## Band gap and volume per atom of crystals that contain yttrium: calculated values

The table lists the band gap and volume per atom of 15 crystals that contain yttrium, calculated with PBE in the unnamed code. The mean atomic mass is given for reference. It comes from the formula, not from the calculations.

| crystal | band gap (eV) | volume per atom (Å³) | mean atomic mass (u) |
|---|---|---|---|
| Y2Sc3Al3N8 (Pmm2) | 0.55 | 11.4 | 31.6 |
| YAuSe2 (P3m1) | 0.00 | 27.9 | 111.0 |
| Y2In8Co (P4/mmm) | 0.00 | 23.6 | 105.0 |
| LaY2AlO6 (P3m1) | 3.02 | 13.3 | 44.0 |
| YScNb2O8 (P2) | 3.56 | 12.4 | 37.3 |
| Y2Al2GaInN6 (P1) | 2.29 | 13.8 | 41.7 |
| Y2AlGaN4 (P3m1) | 1.17 | 14.8 | 41.3 |
| Y2HfNbO7 (Cm) | 0.00 | 13.8 | 51.0 |
| YCd4SbSO3 (P4mm) | 0.00 | 20.1 | 74.0 |
| Y3ScCu4 (Im-3m) | 0.00 | 20.2 | 70.7 |
| LiY6Al (P-6m2) | 0.00 | 28.4 | 70.9 |
| YScInN3 (P3m1) | 1.20 | 13.1 | 48.5 |
| YPd3I2N2 (Cc) | 0.00 | 23.3 | 86.2 |
| Y5Si3H (P6_3/mcm) | 0.00 | 21.6 | 58.9 |
| YScGaN3 (Imm2) | 0.99 | 12.2 | 40.9 |

As a rule, the mean atomic mass is higher for the crystals whose volume per atom is larger. Y2AlGaN4 departs from the tendency relative to YScInN3: a larger volume per atom (14.8 Å³ against 13.1 Å³) with a lower mean atomic mass (41.3 u against 48.5 u). The 5 crystals that contain scandium have a mean volume per atom of 13.9 Å³. The others average 20.1 Å³.

Volumes from PBE are usually slightly larger than measured ones. Densities are correspondingly slightly too low. The calculations do not address whether these crystals can all be made. Some have not been made.